The 18 crystals that contain vanadium in the table are listed with their formation energy and mean nearest-neighbour distance. These were obtained from calculations with r2SCAN+rVV10 in the unnamed plane-wave code. Unlike the other columns, the mean atomic mass is fixed by the chemical formula.

| crystal | formation energy (eV/atom) | mean nearest-neighbour distance (Å) | mean atomic mass (u) |
|---|---|---|---|
| YVO4 (I4_1/a) | -3.3379 | 1.8247 | 34 |
| HfVSn2O8 (Immm) | -2.5545 | 1.9886 | 50 |
| V2Mn2O7 (C2/m) | -2.4588 | 1.7871 | 29 |
| VGa3O7 (R3m) | -2.2403 | 1.7911 | 34 |
| Li4VCO6 (C2) | -2.2048 | 1.6566 | 16 |
| BiVO4 (P4/nbm) | -2.1191 | 1.8490 | 54 |
| VRu2WO8 (Cmmm) | -1.8410 | 1.9209 | 47 |
| V4C3O (Cmmm) | -0.9951 | 2.0246 | 32 |
| TaVB4 (Pmma) | -0.7190 | 1.9389 | 46 |
| VCrB4 (Pmma) | -0.5722 | 1.9014 | 24 |
| VWB4 (Pmma) | -0.4167 | 1.9282 | 46 |
| V8N (P4_2/mnm) | -0.4037 | 2.1914 | 47 |
| VSbSe4 (P-6m2) | -0.3362 | 2.6563 | 81 |
| V7Ir (I4/mmm) | -0.3109 | 2.5482 | 69 |
| V7Ru (I4/mmm) | -0.1997 | 2.5444 | 57 |
| VNi4Mo (Pmmn) | -0.1438 | 2.4990 | 64 |
| V3Ga3P8 (P-6) | -0.0820 | 2.3015 | 44 |
| Nb2VNi (Ama2) | -0.0587 | 2.5140 | 74 |

A higher formation energy generally goes with a larger mean nearest-neighbour distance. An exception: BiVO4, with a higher formation energy than HfVSn2O8 (-2.1191 eV/atom against -2.5545 eV/atom), has a mean nearest-neighbour distance of 1.8490 Å, which is smaller than the 1.9886 Å of HfVSn2O8. The formation energy ranges from -3.3379 eV/atom for YVO4 to -0.0587 eV/atom for Nb2VNi. The 8 crystals that contain oxygen have a mean formation energy of -2.2189 eV/atom. The others have a mean of -0.3243 eV/atom.